Computed maximum shift of a host atom, outward shift of the neighbours and defect formation energy for sulfur vacancies

Using UPET, the maximum shift of a host atom, outward shift of the neighbours and defect formation energy were calculated at the PET-OMat-S+D3(BJ) level for 8 sulfur vacancies, and the values are summarised in the following table.

```
crystal,crystal structure,defect,max. shift of a host atom (Å),mean outward shift of neighbours (Å),defect formation energy (eV)
ZnS,wurtzite,"S vacancy, −1% biaxial strain in the (0001) plane, cell of 35 atoms",0.45,-0.26,2.198
TiSnSeS3,P3m1,"S vacancy (site 3 of 3), cell of 23 atoms",0.30,0.28,2.401
Hf3TiS8,P2/m,"S vacancy (site 1 of 3), cell of 23 atoms",0.36,0.32,3.015
WMoSeS3,P3m1,"S vacancy (site 4 of 6), cell of 35 atoms",0.11,0.00,3.535
WMo3SeS7,Cm,"S vacancy (site 6 of 7), cell of 23 atoms",0.04,-0.02,3.550
WMoSe2S2,P3m1,"S vacancy (site 4 of 4), cell of 35 atoms",0.06,-0.03,3.813
Zn5CdS6,P3m1,"S vacancy (site 2 of 6), cell of 47 atoms",0.63,-0.23,3.913
Hf3Se5S,P3m1,"S vacancy, cell of 35 atoms",0.06,0.06,4.198
```

Of the crystals considered, the S vacancy in Hf3TiS8 has the largest outward shift of the neighbours, at 0.32 Å, whereas the S vacancy in ZnS, at -0.26 Å, has the smallest. The data show no consistent trend linking the maximum shift of a host atom to the outward shift of the neighbours. The defects are neutral, and their energies are for atoms exchanged with the pure elements.